## Band gaps for a set of crystals of space group Cm

The table below lists the band gaps of 12 crystals of space group Cm, as calculated with G0W0@PBE in VASP 6.6.1. The structures on which these results rest had been relaxed with PBEsol beforehand. It should be kept in mind that the mean atomic mass follows from the formula alone and is not a computed result.

```
crystal	band gap (eV)	mean atomic mass (u)
ZrHfPb2Se6	1.71	115.79
AlIn3As4	0.76	83.89
Al3InAs4	1.90	61.93
LiAsSe2	0.63	59.95
Al3In3As2P4	2.00	58.26
AlGaIn2S6	1.91	51.87
Sc2AlGa3P3N3	2.29	38.42
Sc2AlGaS6	2.40	37.90
Al3GaP4	2.43	34.32
AlGa3O6	4.76	33.21
AlGaB2N4	5.42	21.79
KNO2	6.83	21.28
```

Of the crystals in the table, KNO2 has the largest band gap, at 6.83 eV, and LiAsSe2 the smallest, at 0.63 eV. The mean atomic mass and the band gap tend to move in opposite directions: where the mean atomic mass is higher, the band gap is mostly smaller. The tendency does not hold in every case. Compare ZrHfPb2Se6 and LiAsSe2: the former has the higher mean atomic mass (115.79 u against 59.95 u), but its band gap is larger (1.71 eV against 0.63 eV). For the 3 crystals that contain nitrogen, the mean band gap amounts to 4.85 eV, compared with 2.06 eV for the remainder of the table.